### Crystals of the CsCl type: formation energy and lattice parameter a

This table covers 7 crystals of the CsCl type. Its columns give the formation energy and lattice parameter a, computed with PBEsol using the unnamed code. Keep in mind that the mean atomic mass is not computed. It is fixed by the formula.

```json
[
  {"crystal": "CoGa", "formation energy (eV/atom)": -0.33, "mean atomic mass (u)": 64.33, "a (Å)": 2.84},
  {"crystal": "FeAl", "formation energy (eV/atom)": -0.34, "mean atomic mass (u)": 41.41, "a (Å)": 2.84},
  {"crystal": "KF", "formation energy (eV/atom)": -2.63, "mean atomic mass (u)": 29.05, "a (Å)": 3.18},
  {"crystal": "LiCl", "formation energy (eV/atom)": -1.62, "mean atomic mass (u)": 21.20, "a (Å)": 3.23},
  {"crystal": "ScPd", "formation energy (eV/atom)": -0.90, "mean atomic mass (u)": 75.69, "a (Å)": 3.27},
  {"crystal": "BaO", "formation energy (eV/atom)": -2.34, "mean atomic mass (u)": 76.66, "a (Å)": 3.28},
  {"crystal": "SrTe", "formation energy (eV/atom)": -1.53, "mean atomic mass (u)": 107.61, "a (Å)": 4.01}
]
```

The lattice parameter a and the mean atomic mass tend to move together. A larger lattice parameter a usually comes with a higher mean atomic mass. There can be exceptions. LiCl and CoGa break the pattern. The lattice parameter a of LiCl is larger: 3.23 Å against 2.84 Å. But its mean atomic mass is lower: 21.20 u against 64.33 u. LiCl and ScPd almost match in lattice parameter a: 3.23 Å against 3.27 Å. In mean atomic mass they differ clearly: 21.20 u against 75.69 u.